Calculated minimum direct gaps for crystals that contain tin

Calculated minimum direct gaps of 15 crystals that contain tin. Method SCAN, program VASP. Structures were relaxed beforehand with PBE. The mean atomic mass is not calculated but taken from the formula.

```
crystal            mean atomic mass (u)  minimum direct gap (eV)
MoSnH2O6 (R-3)                    31.27                     2.18
SnSiO4 (R-3m)                     35.13                     2.15
TiSnO4 (I4_1md)                   38.43                     2.12
Li2ZnSnS4 (I-42m)                 40.78                     2.11
ZrTiSn2O6 (Amm2)                  47.25                     1.82
SnO2 (rutile)                     50.24                     1.12
SnO2 (P3_121)                     50.24                     2.26
Si3Sn (R3m)                       50.74                     0.60
MgCd2SnO4 (Amm2)                  53.98                     1.05
SrZrHfSnO6 (R3m)                  57.20                     3.84
Si2Sn (Imm2)                      58.29                     0.91
HfSnS4 (Pc)                       70.91                     0.88
HfSnS4 (Imma)                     70.91                     0.62
SnSe2 (Fd-3m)                     92.22                     0.70
SnPb4Te4Se (R3m)                 153.69                     0.70
```

On the whole, the higher the mean atomic mass, the smaller the minimum direct gap. For SrZrHfSnO6 the mean atomic mass is higher than for Li2ZnSnS4 (57.20 u, 40.78 u), but the minimum direct gap is larger (3.84 eV, 2.11 eV).